# Survey of volume per atom and formation energy across crystals of space group R-3m

For 11 crystals of space group R-3m, the volume per atom and formation energy were calculated with PBEsol using the unnamed code, and the results are collected in the table below. Of the quantities tabulated, only the mean atomic mass is obtained from the formula rather than calculated.

<table>
<tr><th>crystal</th><th>volume per atom (Å³)</th><th>mean atomic mass (u)</th><th>formation energy (eV/atom)</th></tr>
<tr><td>Ti4C3N</td><td>9.7</td><td>30</td><td>-1.1997</td></tr>
<tr><td>Ti2CO</td><td>9.8</td><td>31</td><td>-1.8867</td></tr>
<tr><td>ZnCdO2</td><td>11.2</td><td>52</td><td>-1.1776</td></tr>
<tr><td>Ca3LiMgB3N6</td><td>11.8</td><td>19</td><td>-1.1144</td></tr>
<tr><td>NiRu</td><td>12.0</td><td>80</td><td>0.1654</td></tr>
<tr><td>Ca3Ta2O8</td><td>14.3</td><td>47</td><td>-2.9769</td></tr>
<tr><td>Lu2Zn17</td><td>14.9</td><td>77</td><td>-0.2134</td></tr>
<tr><td>Ti3Mo2</td><td>15.7</td><td>67</td><td>-0.1180</td></tr>
<tr><td>Ag5Pt3</td><td>15.8</td><td>141</td><td>-0.0145</td></tr>
<tr><td>Mg3In2</td><td>23.1</td><td>61</td><td>-0.0285</td></tr>
<tr><td>InSb</td><td>27.5</td><td>118</td><td>0.0081</td></tr>
</table>

On balance, a higher mean atomic mass goes with a larger volume per atom in this set. An exception is NiRu compared with Mg3In2: although the mean atomic mass of NiRu is higher (80 u against 61 u), its volume per atom is smaller (12.0 Å³ against 23.1 Å³). In the same way, although the mean atomic mass of Ti2CO (31 u) is higher than that of Ca3LiMgB3N6 (19 u), the volume per atom of Ti2CO (9.8 Å³) is smaller than that of Ca3LiMgB3N6 (11.8 Å³). The volume per atom ranges from 9.7 Å³ for Ti4C3N up to 27.5 Å³ for InSb.